### Tellurium vacancies: gap between filled and empty levels, maximum shift of a host atom and defect formation energy

Below are the gap between filled and empty levels, maximum shift of a host atom and defect formation energy of 11 tellurium vacancies, all calculated in VASP at the rev-vdW-DF2 level.

<table>
<tr><th>crystal</th><th>crystal structure</th><th>defect</th><th>gap between filled and empty levels (eV)</th><th>max. shift of a host atom (Å)</th><th>defect formation energy (eV)</th></tr>
<tr><td>Mo4Te5S3</td><td>Pm</td><td>Te vacancy (site 1 of 5), cell of 23 atoms</td><td>0.00</td><td>0.1</td><td>2.593</td></tr>
<tr><td>Mo2Te3Se</td><td>P3m1</td><td>Te vacancy (site 2 of 3), cell of 23 atoms</td><td>0.00</td><td>0.1</td><td>2.779</td></tr>
<tr><td>MoTeSe</td><td>Cm</td><td>Te vacancy (site 4 of 4), cell of 23 atoms</td><td>0.00</td><td>0.1</td><td>2.746</td></tr>
<tr><td>Mo4Te7Se</td><td>Pm</td><td>Te vacancy (site 6 of 7), cell of 23 atoms</td><td>0.03</td><td>0.1</td><td>2.928</td></tr>
<tr><td>WMo3Te8</td><td>Pmm2</td><td>Te vacancy (site 3 of 4), cell of 23 atoms</td><td>0.14</td><td>0.1</td><td>2.887</td></tr>
<tr><td>Sc2Ge2Te5</td><td>P-3m1</td><td>Te vacancy (next to 6 Ge), cell of 35 atoms</td><td>0.30</td><td>0.2</td><td>2.396</td></tr>
<tr><td>SnBiSbTe4</td><td>R3m</td><td>Te vacancy (next to 3 Bi), cell of 27 atoms</td><td>0.32</td><td>0.2</td><td>1.593</td></tr>
<tr><td>WTeSe</td><td>P-6m2</td><td>Te vacancy, cell of 23 atoms</td><td>0.33</td><td>0.2</td><td>2.133</td></tr>
<tr><td>WMoTe2Se2</td><td>P3m1</td><td>Te vacancy (site 3 of 4), cell of 35 atoms</td><td>0.13</td><td>0.2</td><td>2.115</td></tr>
<tr><td>Ga2TeSe</td><td>P6_3mc</td><td>Te vacancy, cell of 31 atoms</td><td>0.05</td><td>0.3</td><td>2.127</td></tr>
<tr><td>Sb2Te2Se</td><td>P-1</td><td>Te vacancy (site 1 of 3), cell of 29 atoms</td><td>0.18</td><td>0.4</td><td>1.293</td></tr>
</table>

The defect formation energy is highest for the Te vacancy in Mo4Te7Se, at 2.928 eV, and lowest for the Te vacancy in Sb2Te2Se, at 1.293 eV. Broadly, defect formation energy and maximum shift of a host atom run opposite, so a higher defect formation energy usually means a smaller maximum shift of a host atom. The Te vacancy in Ga2TeSe goes against this: its defect formation energy is higher than that of the Te vacancy in SnBiSbTe4 (2.127 eV against 1.593 eV), yet its maximum shift of a host atom is larger (0.3 Å against 0.2 Å). Defects are neutral, and the pure elements serve as the source and sink of atoms.